## Crystals that contain hafnium compared by band gaps

The table lists the band gaps of 8 crystals that contain hafnium, calculated with rSCAN in VASP 6.6.1. The geometries used here come from relaxations with r2SCAN. The mean atomic mass column is obtained from the formula, not from the calculations.

\begin{tabular}{lrr}
\hline
crystal & band gap (eV) & mean atomic mass (u) \\
\hline
Hf8N5 (P-4m2) & 0.00 & 115.23 \\
Zr2Hf4CS5 (Cm) & 0.00 & 89.06 \\
Hf2N2O (C2/c) & 2.51 & 80.20 \\
HfTiNb2Si4 (R3m) & 0.00 & 65.56 \\
HfWO5 (Pm) & 1.84 & 63.19 \\
Hf3Si3N8 (C2) & 2.23 & 52.27 \\
HfVF6 (Fm-3m) & 2.49 & 42.93 \\
ZrHfSiGeO8 (P2) & 4.73 & 41.54 \\
\hline
\end{tabular}

Splitting the table, the 3 crystals that contain oxygen average 3.03 eV in band gap, while the others average 0.94 eV. Crystals with a higher mean atomic mass mostly have a smaller band gap. Compare Hf2N2O with HfWO5: the mean atomic mass is 80.20 u and 63.19 u respectively, so Hf2N2O has the higher mean atomic mass, yet its band gap is larger (2.51 eV against 1.84 eV).